Calculated maximum shift of a host atom, defect formation energy, gap between filled and empty levels and outward shift of the neighbours for point defects in crystals that contain nitrogen

The 15 point defects in crystals that contain nitrogen in the table come with their maximum shift of a host atom, defect formation energy, gap between filled and empty levels and outward shift of the neighbours. These are r2SCAN results from the unnamed code.

```
crystal	crystal structure	defect	max. shift of a host atom (Å)	defect formation energy (eV)	gap between filled and empty levels (eV)	mean outward shift of neighbours (Å)
Sc2InN3	P-3m1	N vacancy (next to 6 Sc), +3% biaxial strain in the (0001) plane, cell of 23 atoms	0.07	4.680	0.0	0.1
Sc8Al2GaInN12	P-1	N vacancy (site 1 of 6), cell of 23 atoms	0.28	2.992	0.0	0.0
SiGeSnN4	Pm	Sn-on-Ge antisite (site 1 of 2), cell of 28 atoms	0.22	1.522	1.8	0.1
ScAl2InN4	P3m1	In-on-Sc antisite, cell of 32 atoms	0.10	3.728	1.8	0.1
Al5GaAs3P2N	Cm	As vacancy (site 1 of 3), cell of 35 atoms	0.56	3.014	0.0	-0.2
Al2GaInN4	P-42m	In vacancy, cell of 31 atoms	0.05	5.769	0.7	0.0
AlIn2N3	Cm	N vacancy (site 4 of 6), cell of 23 atoms	0.16	1.668	0.0	-0.1
AlGaIn2N4	I-4	N vacancy, cell of 31 atoms	0.23	3.137	0.0	0.0
Al3Ga5N8	P3m1	Al-on-Ga antisite (site 5 of 5), cell of 48 atoms	0.06	-1.974	3.0	-0.1
Ge2SiN4	Cc	N vacancy (site 4 of 4), cell of 27 atoms	0.21	2.775	0.3	-0.1
Si2N2O	Cmc2_1	O vacancy, cell of 39 atoms	0.25	5.908	4.9	-0.2
AlGaB4N6	Cm	N vacancy (site 4 of 6), cell of 35 atoms	0.57	4.843	0.3	0.2
GaAlN2	R3m	N vacancy (next to 3 Al and 1 Ga), cell of 27 atoms	0.05	5.818	0.5	0.0
ScInN2	R-3m	N vacancy (next to 3 In and 3 Sc), cell of 31 atoms	0.09	2.902	0.0	0.0
Al2GaN3	Cmc2_1	Al-on-Ga antisite, cell of 48 atoms	0.06	-1.971	4.0	0.0
```

Sorting by defect formation energy does not bring any clear order into the outward shift of the neighbours. The O vacancy in Si2N2O has a defect formation energy of 5.908 eV and the N vacancy in GaAlN2 one of 5.818 eV. Their outward shift of the neighbours values, -0.2 Å and 0.0 Å, lie well apart. The highest defect formation energy in the table belongs to the O vacancy in Si2N2O, at 5.908 eV. The lowest belongs to the Al-on-Ga antisite in Al3Ga5N8, at -1.974 eV.